The table lists the mean nearest-neighbour distance and work function of 11 films with (110) faces. All values were calculated with r2SCAN in VASP.

| crystal | crystal structure | film | mean nearest-neighbour distance (Å) | work function (eV) |
|---|---|---|---|---|
| In2Ge(110) | antifluorite | 7.2 Å | 2.914 | 4.171 |
| CdAg(110) | CsCl type | 9.4 Å | 2.912 | 4.337 |
| PtRu(110) | P4/mmm | 11.4 Å | 2.655 | 5.313 |
| Al2RhIr(110) | P4/mmm | 4.2 Å | 2.552 | 4.951 |
| NbAlCo2(110) | P4/mmm | 5.9 Å | 2.497 | 4.343 |
| VWSi4(110) | C2/m | 5.9 Å | 2.486 | 4.966 |
| NbP(110) | I4_1md | 5.9 Å | 2.459 | 3.834 |
| ScS(110) | rock salt | 3.6 Å | 2.454 | 3.003 |
| AlCuRu(110) | half-Heusler | 6.0 Å | 2.420 | 4.537 |
| Hf2Ni3Si4(110) | Cmce | 4.8 Å | 2.337 | 4.429 |
| LaB6(110) | Pm-3m | 8.8 Å | 1.870 | 4.954 |

Sorted by work function, the table starts with ScS(110) at 3.003 eV. It ends with PtRu(110) at 5.313 eV. No clear tendency links the mean nearest-neighbour distance to the work function here. Compare VWSi4(110) with NbP(110). Their mean nearest-neighbour distances nearly match, 2.486 Å against 2.459 Å. Their work functions, 4.966 eV and 3.834 eV, are clearly apart.